Computed maximum atomic spin moment and gap between filled and empty levels of point defects in crystals that contain oxygen

This table lists maximum atomic spin moment and gap between filled and empty levels for 12 point defects in crystals that contain oxygen. All values were calculated with TM in VASP 6.6.1. Geometries were taken from an HSE06 relaxation done beforehand.

```
crystal    crystal structure                      defect  max. spin moment of an atom (μB)  gap between filled and empty levels (eV)
SiO2                P4_12_12   H-doped, cell of 48 atoms                             0.280                                      1.78
ZrSiO4              I4_1/amd   V-doped, cell of 48 atoms                             0.990                                      1.28
Si2N2O                Cmc2_1                    8.33% Sb                             0.335                                      0.94
BaLa2PdO5             P4/mbm  Cl-doped, cell of 36 atoms                             0.618                                      0.80
Ba2LaTaO6                R-3   N-doped, cell of 30 atoms                             0.512                                      0.75
Y2Si2O7                 C2/m   B-doped, cell of 33 atoms                             0.577                                      0.69
ZrO2                P4_2/nmc  Au-doped, cell of 48 atoms                             0.363                                      0.63
MgAl2O4                 Cmcm  Co-doped, cell of 70 atoms                             2.960                                      0.58
LiNbO3                   R3c  In-doped, cell of 40 atoms                             0.445                                      0.45
PbTiO3                P2_1/m  Bi-doped, cell of 30 atoms                             0.342                                      0.44
NbAlO4                  C2/m  Sn-doped, cell of 36 atoms                             0.609                                      0.35
Y2O3                    C2/m  Sn-doped, cell of 30 atoms                             0.326                                      0.21
```

The maximum atomic spin moment ranges from 0.280 μB for H-doped SiO2 to 2.960 μB for Co-doped MgAl2O4. No clear trend links gap between filled and empty levels and maximum atomic spin moment in these data.